# Band gap, maximum zone-centre phonon frequency without LO shift and volume per atom for a set of crystals that contain bromine

For 11 crystals that contain bromine, the band gap, maximum zone-centre phonon frequency without LO shift and volume per atom were calculated with SIESTA 5.4.2 at the vdW-DF-cx level and are given in the table.

\begin{tabular}{lrrrr}
\hline
crystal & structure & band gap (eV) & max. phonon at Γ, no LO shift (cm⁻¹) & volume per atom (Å³) \\
\hline
InBrO & Pmmn & 1.884 & 601 & 22.083 \\
Zn2BrN & P3m1 & 0.211 & 588 & 17.707 \\
Sc2Br3F3 & R3 & 2.978 & 402 & 22.127 \\
CrSBr & Pmmn & 0.165 & 366 & 21.449 \\
Ag3SBr & R3 & 0.751 & 282 & 21.950 \\
AuBr & P4\_2/ncm & 1.450 & 241 & 27.537 \\
BiSbBr6 & C2 & 2.286 & 185 & 35.097 \\
K2BrCl & R-3m & 4.819 & 150 & 33.753 \\
CuAuIBr & Pmm2 & 0.183 & 150 & 28.714 \\
Cs5Br2Cl3 & Cmmm & 5.104 & 146 & 35.491 \\
RbBr & rock salt & 4.554 & 92 & 41.032 \\
\hline
\end{tabular}

The volume per atom is largest for RbBr (41.032 Å³) and smallest for Zn2BrN (17.707 Å³). Crystals with a higher maximum zone-centre phonon frequency without LO shift mostly have a smaller volume per atom. The trend is broken by InBrO and CrSBr. With 601 cm⁻¹, InBrO has a higher maximum zone-centre phonon frequency without LO shift than CrSBr with 366 cm⁻¹, but the volume per atom of InBrO (22.083 Å³) is larger than that of CrSBr (21.449 Å³).